## On the volume per atom, band gap and density of crystals of space group P-4m2

The table below lists the volume per atom, band gap and density of 11 crystals of space group P-4m2, which I calculated with r2SCAN in the unnamed code. Unlike the other values, the mean atomic mass follows from the chemical formula and not from the calculations.

```
crystal,volume per atom (Å³),mean atomic mass (u),band gap (eV),density (g/cm³)
Sc2Pd3Ru3C2,13.8,73.64,0.00,8.841
TiTaC2,13.5,63.21,0.00,7.751
Ti2CuAuSi4,14.4,58.57,0.00,6.735
Ti2Al2NiCu2Pt,13.6,66.32,0.00,8.100
TiIr2Mo5,15.3,114.01,0.00,12.361
InAgSe2,28.0,95.16,0.19,5.640
Al2GaBiSb4,32.5,102.46,0.23,5.237
Zr2NiPdSn2,20.3,97.50,0.29,7.992
GaAgSe2,24.8,83.88,0.35,5.610
AlAgSe2,24.6,73.20,1.31,4.944
ScGaN2,12.9,35.67,2.34,4.592
```

Going down the group in the series AlAgSe2 1.31 eV, GaAgSe2 0.35 eV, InAgSe2 0.19 eV, the band gap falls at every step. If I compare two crystals from the table, the one with the higher density more often than not has the smaller band gap. Not every pair fits. For Zr2NiPdSn2 and Ti2CuAuSi4 the density is 7.992 g/cm³ and 6.735 g/cm³, the band gap 0.29 eV and 0.00 eV, so Zr2NiPdSn2 has the larger band gap in spite of its higher density. If I average the band gap over the 3 crystals that contain gallium, I get 0.97 eV. For the rest the mean is 0.22 eV.

These calculations do not tell me whether all of these crystals can be made, and some of them exist only on paper.